Computed mean nearest-neighbour distance and surface energy for films that contain molybdenum

The table lists 16 films that contain molybdenum with their mean nearest-neighbour distance and surface energy. All values were calculated with PET-MAD-S 1.6 in UPET 0.3.1.

| crystal | crystal structure | film | mean nearest-neighbour distance (Å) | surface energy (J/m²) |
|---|---|---|---|---|
| BaMo3Te3(0001) | P6_3/m | 6.8 Å | 2.801 | 0.9 |
| WMo4(010) | Fmmm | 6.7 Å | 2.672 | 3.1 |
| W6Mo(110) | C2/m | 8.7 Å | 2.618 | 3.8 |
| Ti2Mo3(100) | C2/m | 6.3 Å | 2.590 | 2.7 |
| TaWMoSi6(100) | Fmm2 | 9.1 Å | 2.558 | 2.2 |
| WMoSi4(100) | C2/m | 12.1 Å | 2.555 | 2.4 |
| Ir3Mo(111) | Cu3Au type | 4.4 Å | 2.548 | 2.5 |
| TiMoSi2(100) | Pmn2_1 | 7.9 Å | 2.428 | 1.9 |
| TaMoN(100) | P4/nmm | 6.1 Å | 2.102 | 3.3 |
| WMoN2(11-20) | P-6m2 | 5.7 Å | 2.087 | 2.1 |
| WMoC2(11-20) | P-6m2 | 4.3 Å | 2.077 | 3.8 |
| MoN(10-10) | NiAs type | 5.0 Å | 2.064 | 0.7 |
| TiMoN2(11-20) | P-6m2 | 4.3 Å | 1.960 | 2.4 |
| Co2MoB4(001) | Immm | 6.2 Å | 1.920 | 2.5 |
| MoSiC2(11-20) | R3m | 6.2 Å | 1.866 | 2.1 |
| MoSi3C4(11-20) | P3m1 | 4.6 Å | 1.829 | 2.5 |

The data give no clear trend between the surface energy and the mean nearest-neighbour distance.